We use UPET with PET-OMAD-S to calculate the elastic constant C13, elastic constant C12 and elastic constant C33 of 17 crystals that contain tin. The table shows the results.

```
crystal      structure  C13 (GPa)  C12 (GPa)  C33 (GPa)
Si5Ge4Sn3C4       P3m1         64         60     214.00
GeSnO4          I4_1/a        122        166     216.91
Sn2Pb2TeSe3     P4/mmm         12         11     128.02
SnPb2C           P-4m2         31         26      86.01
CdSn2Se2S         P3m1         50         44      78.13
Li2Ga2SnAs        P3m1         22         76      58.79
CuAuSn          I4/mmm         85         80     161.99
Cs2GeSnCl6      P4/mmm         10         10      60.24
HgSnTeSe           R3m         49         44      65.47
Si2Ge3Sn2C         R3m         41         48     153.14
KSnSb           P6_3mc         14         15      32.85
CdSnAsN            R3m         61         86     127.41
Ba2SnS3          P-3m1         40         30      67.74
Sn2CS         P6_3/mmc         54         56     209.79
Sn3P4           P6_3/m         22         35      65.12
Si4Ge7Sn5         P3m1         35         40     113.85
LaScSn          I4/mmm         44          8      93.78
```

Of all the crystals here, GeSnO4 shows the highest elastic constant C33, at 216.91 GPa, while KSnSb shows the lowest elastic constant C33, at 32.85 GPa. Most crystals follow one pattern here: the higher the elastic constant C33, the higher the elastic constant C13. Compared with HgSnTeSe, Sn2Pb2TeSe3 goes against the trend. It has a higher elastic constant C33, 128.02 GPa instead of 65.47 GPa, and still its elastic constant C13 of 12 GPa is lower than the 49 GPa of HgSnTeSe. The elastic constant C33 is almost the same for Sn2Pb2TeSe3 (128.02 GPa) and CdSnAsN (127.41 GPa). Their elastic constants C13, 12 GPa and 61 GPa, are clearly different.